Table of defect formation energy and maximum shift of a host atom for oxygen interstitials

The table below holds the defect formation energy and maximum shift of a host atom for 11 oxygen interstitials. All values are computed with PET-OMat-S in UPET.

| crystal | crystal structure | defect | defect formation energy (eV) | max. shift of a host atom (Å) |
|---|---|---|---|---|
| Hf6O | P-31c | O interstitial, cell of 43 atoms | 0.521 | 0.02 |
| Zr4O | R-3 | O interstitial, cell of 31 atoms | 0.388 | 0.04 |
| Ti2O | CdI2 type | O interstitial, cell of 28 atoms | 1.029 | 0.09 |
| TiO | P-62m | O interstitial, cell of 37 atoms | 2.257 | 0.10 |
| CuO | P4_2/mmc | O interstitial, cell of 33 atoms | 2.818 | 0.69 |
| RuO2 | P4_2/mnm | O interstitial, cell of 25 atoms | 4.562 | 0.69 |
| CdO | rock salt | O interstitial, cell of 33 atoms | 3.495 | 0.71 |
| Ta2O5 | C2/c | O interstitial, cell of 29 atoms | 5.818 | 0.73 |
| Ga2O3 | R-3c | O interstitial, cell of 41 atoms | 5.918 | 0.73 |
| SiO2 | P4_12_12 | O interstitial, cell of 25 atoms | 6.094 | 0.87 |
| La2O3 | Ia-3 | O interstitial, cell of 41 atoms | 6.249 | 1.23 |

As a rule, the maximum shift of a host atom is larger where the defect formation energy is higher, though not in every case. Against this tendency, the maximum shift of a host atom of the O interstitial in Hf6O (0.02 Å) is smaller than that of the O interstitial in Zr4O (0.04 Å), although the O interstitial in Hf6O has a higher defect formation energy (0.521 eV against 0.388 eV). In this table the O interstitial in La2O3 reaches the highest defect formation energy, 6.249 eV, while the O interstitial in Zr4O has the lowest defect formation energy, 0.388 eV.

I treat every defect as neutral, and the energies are given for exchange of atoms with the pure elements.